The following table covers 13 crystals of space group I222. Their lattice parameter b and mean nearest-neighbour distance are not measured values but results of PBE calculations that I carried out with GPAW 26.7.0.

```
crystal     b (Å)  mean nearest-neighbour distance (Å)
BaAg2SnS4    7.37                                 2.55
Cs4MnCoS4    7.43                                 2.81
GaInTe2      8.37                                 2.91
Na4TaSbAs4   7.14                                 2.71
GaTlSe2      7.91                                 2.72
Na4NbSbAs4   7.13                                 2.71
K4MnZnTe4    7.42                                 3.06
Na4VSbAs4    6.99                                 2.66
ZrHf4GeO12  10.48                                 1.91
GaInS2       7.72                                 2.57
GaInSe2      7.98                                 2.70
BaHg2SnSe4   8.38                                 2.73
BaAg2SnSe4   7.71                                 2.68
```

The lattice parameter b does not follow the mean nearest-neighbour distance in any evident way here. At 3.06 Å, the mean nearest-neighbour distance of K4MnZnTe4 is the largest in the set. The smallest mean nearest-neighbour distance belongs to ZrHf4GeO12, with 1.91 Å.